Crystals of space group P6/mmm: calculated density and maximum zone-centre phonon frequency without LO shift

Calculations with r2SCAN in the unnamed plane-wave code provide the density and maximum zone-centre phonon frequency without LO shift of the 8 crystals of space group P6/mmm compiled below.

```
crystal	density (g/cm³)	max. phonon at Γ, no LO shift (cm⁻¹)
InNi	8.5	244.9
LaH2F	3.8	1130.1
WO3	6.4	987.7
WSe3	5.4	265.2
LaCd2	7.5	133.0
CeIr5	17.6	217.5
LiPt5	15.5	247.2
WS3	4.2	461.5
```

Across the table, density and maximum zone-centre phonon frequency without LO shift tend to run in opposite directions: crystals with a higher density mostly have a lower maximum zone-centre phonon frequency without LO shift. LiPt5 and LaCd2 depart from this tendency. LiPt5 has the higher density (15.5 g/cm³ against 7.5 g/cm³), yet its maximum zone-centre phonon frequency without LO shift (247.2 cm⁻¹) is higher than that of LaCd2 (133.0 cm⁻¹). Along WO3 987.7 cm⁻¹, WS3 461.5 cm⁻¹, WSe3 265.2 cm⁻¹, where one element descends its group in the periodic table, every step lowers the maximum zone-centre phonon frequency without LO shift. The lowest maximum zone-centre phonon frequency without LO shift in the table is that of LaCd2 (133.0 cm⁻¹), and the highest maximum zone-centre phonon frequency without LO shift is that of LaH2F (1130.1 cm⁻¹).